For 7 films that contain yttrium, the table gives the mean nearest-neighbour distance and surface energy as calculated with r2SCAN. The calculations were run in the unnamed plane-wave code.

```
crystal          crystal structure    film  mean nearest-neighbour distance (Å)  surface energy (J/m²)
Y2ZnNiO6(11-20)                R-3  10.9 Å                               1.9426                   1.32
Lu2YN3(010)                   Immm   4.8 Å                               2.2347                   1.21
Y2BiO2(101)                 I4/mmm   7.4 Å                               2.3822                   1.02
Y4HfN5(110)                   I4/m  10.7 Å                               2.2697                   1.86
YGe3(001)                     Cmcm   3.9 Å                               2.5692                   0.86
Ba2YCu3O6(101)              P4/mmm  11.1 Å                               2.0170                   1.08
YInN2(110)                  P4/mmm   7.2 Å                               2.3326                   0.99
```

There is a general tendency for the surface energy to fall as the mean nearest-neighbour distance rises, though not in every case. This does not hold for Y4HfN5(110) and Ba2YCu3O6(101). Although Y4HfN5(110) has a larger mean nearest-neighbour distance, 2.2697 Å against 2.0170 Å, its surface energy of 1.86 J/m² is higher than the 1.08 J/m² of Ba2YCu3O6(101).